Results for crystals of space group R3 that contain tungsten: band gap and density

For 8 crystals of space group R3 that contain tungsten, the band gap and density were computed at the r2SCAN level in VASP and are listed here.

\begin{tabular}{lrr}
\hline
crystal & band gap (eV) & density (g/cm³) \\
\hline
Nb3AlPtW3 & 0.000 & 13.324 \\
TiW & 0.000 & 11.795 \\
Nb2V3WC3 & 0.000 & 8.454 \\
NbV3W2C3 & 0.000 & 10.068 \\
Li2WSnO6 & 3.270 & 6.581 \\
Sc3In3WO12 & 3.344 & 6.270 \\
Sc3Ga3WO12 & 3.728 & 5.772 \\
Sc3Al3WO12 & 3.846 & 4.938 \\
\hline
\end{tabular}

- Along Sc3Al3WO12 3.846 eV, Sc3Ga3WO12 3.728 eV, Sc3In3WO12 3.344 eV, with one element stepping down its group, each step lowered the band gap.
- As a tendency, a larger band gap went with a lower density in this table.
- The mean band gap was 3.547 eV among the 4 crystals that contain oxygen and 0.000 eV among the rest.